Listed here are the mean nearest-neighbour distance and surface energy of 20 films that contain magnesium, each value calculated with MACE-MPA-0+D3(BJ) in MACE.

\begin{tabular}{lrrrr}
\hline
crystal & crystal structure & film & mean nearest-neighbour distance (Å) & surface energy (J/m²) \\
\hline
YbMg2Sb2(0001) & P-3m1 & 14.8 Å & 2.86 & 0.8 \\
MgCdTe2(11-20) & P3m1 & 4.6 Å & 2.75 & 0.4 \\
MgZnTe2(11-20) & R3m & 8.8 Å & 2.66 & 0.4 \\
Mg4Te3Se(11-20) & P3m1 & 6.8 Å & 2.66 & 0.5 \\
MgSe(001) & rock salt & 10.9 Å & 2.66 & 0.6 \\
MgCd4Te2Se3(11-20) & R3m & 6.6 Å & 2.64 & 0.4 \\
Mg3Se2S(11-20) & P3m1 & 8.3 Å & 2.46 & 0.7 \\
Mg2CdSeS2(100) & Cmc2\_1 & 6.2 Å & 2.43 & 0.7 \\
MgS2(11-20) & R-3m & 7.9 Å & 2.23 & 0.8 \\
MgHgO2(11-20) & P3m1 & 8.4 Å & 2.03 & 0.7 \\
Mg2ZnCdO4(11-20) & P3m1 & 6.6 Å & 1.96 & 1.3 \\
MgZn5O6(10-10) & P31m & 14.6 Å & 1.96 & 1.3 \\
MgZnCdO3(11-20) & P3m1 & 5.0 Å & 1.96 & 1.2 \\
MgTiN2(001) & Pnma & 10.7 Å & 1.95 & 2.1 \\
MgO(11-20) & wurtzite & 5.0 Å & 1.94 & 1.7 \\
MgTaNbO6(100) & P4\_2nm & 7.2 Å & 1.93 & 1.2 \\
MgTi2O5(001) & Cmcm & 15.2 Å & 1.87 & 1.5 \\
MgGeN2(100) & Pna2\_1 & 5.5 Å & 1.85 & 2.0 \\
MgSiN2(110) & I-42d & 8.1 Å & 1.79 & 2.7 \\
MgBeO2(11-20) & P3m1 & 7.6 Å & 1.68 & 0.9 \\
\hline
\end{tabular}

The surface energy and the mean nearest-neighbour distance tend to move in opposite directions, with some exceptions. The tendency does not hold for MgTiN2(001) and MgBeO2(11-20). The surface energy of MgTiN2(001) is higher (2.1 J/m² against 0.9 J/m²), but its mean nearest-neighbour distance (1.95 Å) is larger than that of MgBeO2(11-20) (1.68 Å).